# Minimum direct gap, ionisation energy and electron affinity of films that contain silicon

Each row of the table is one of 13 films that contain silicon, and the columns give its minimum direct gap, ionisation energy and electron affinity. The numbers were calculated in the unnamed code with r2SCAN. Before these calculations, all structures had been relaxed with PBE.

\begin{tabular}{lrrrrr}
\hline
crystal & crystal structure & film & minimum direct gap (eV) & ionisation energy (eV) & electron affinity (eV) \\
\hline
Si2GeSn(11-20) & P3m1 & 4.1 Å, H-capped & 2.98 & 5.592 & 2.822 \\
SiGe(010) & Amm2 & 13.9 Å, H-capped & 1.09 & 4.552 & 3.477 \\
Al4SiC2(11-20) & R-3m & 3.6 Å & 1.42 & 4.564 & 3.607 \\
Si3GeSn2C4(11-20) & P3m1 & 3.4 Å & 1.07 & 4.866 & 3.813 \\
Si3Ge3Sn2C2(010) & Cm & 3.8 Å & 1.31 & 4.972 & 4.018 \\
Si4Ge2SnC3(11-20) & R3m & 3.5 Å & 0.83 & 4.818 & 4.072 \\
NbSiC2(11-20) & P3m1 & 4.8 Å & 0.45 & 4.736 & 4.296 \\
SiSnC2(11-20) & P6\_3mc & 8.4 Å & 0.54 & 4.837 & 4.296 \\
Si3GeSnC3(11-20) & P3m1 & 6.8 Å & 0.54 & 4.789 & 4.331 \\
Si3Ge2Sn2C3(11-20) & R3m & 7.3 Å & 0.32 & 4.620 & 4.335 \\
Si2Ge5C3(11-20) & R3m & 6.9 Å & 0.34 & 4.690 & 4.408 \\
SiGe2Pb(100) & Pmn2\_1 & 8.4 Å & 0.46 & 4.761 & 4.479 \\
Si2GeC(100) & Pmn2\_1 & 8.4 Å & 0.66 & 5.090 & 4.603 \\
\hline
\end{tabular}

The electron affinity and the minimum direct gap mostly move in opposite directions: a larger electron affinity usually comes with a smaller minimum direct gap. Si2GeC(100) and NbSiC2(11-20) are an example where the tendency fails: the electron affinity of Si2GeC(100) is larger (4.603 eV against 4.296 eV), and still its minimum direct gap, 0.66 eV, is larger than the 0.45 eV found for NbSiC2(11-20).